This table lists the basal-plane Drude plasma energy and electron mean free path at 300 K of 11 crystals of three elements, as calculated with PBEsol in the unnamed plane-wave code.

| crystal | structure | basal-plane Drude plasma energy (eV) | electron mean free path at 300 K (nm) |
|---|---|---|---|
| Al3Cu2Ru | P4/mmm | 6.0 | 22.62 |
| In4CuAu | P4/mmm | 7.4 | 17.20 |
| Hf2InC | R-3m | 4.8 | 16.27 |
| AlGaNi2 | P4/mmm | 7.3 | 13.24 |
| AgPdSn2 | P-3m1 | 7.5 | 9.84 |
| VMoC | P3m1 | 4.9 | 8.97 |
| YOs2Si2 | I4/mmm | 4.5 | 7.54 |
| TiNbC2 | R-3m | 5.7 | 6.36 |
| TiW2N3 | P-6m2 | 4.6 | 4.17 |
| Ti2AlCu | P4mm | 3.8 | 2.85 |
| TiMoC2 | P-3m1 | 4.2 | 2.35 |

Basal-plane Drude plasma energy ranges from 3.8 eV for Ti2AlCu to 7.5 eV for AgPdSn2. In most cases, the crystals whose electron mean free path at 300 K is longer also have a higher basal-plane Drude plasma energy. One exception is Al3Cu2Ru: its electron mean free path at 300 K is longer than that of AgPdSn2 (22.62 nm against 9.84 nm), yet its basal-plane Drude plasma energy is lower (6.0 eV against 7.5 eV). Hf2InC and TiNbC2 also run against the trend. With 16.27 nm against 6.36 nm, Hf2InC has the longer electron mean free path at 300 K, but its basal-plane Drude plasma energy of 4.8 eV is lower than the 5.7 eV found for TiNbC2. The 4 crystals that contain titanium have a mean basal-plane Drude plasma energy of 4.6 eV, the others one of 6.1 eV.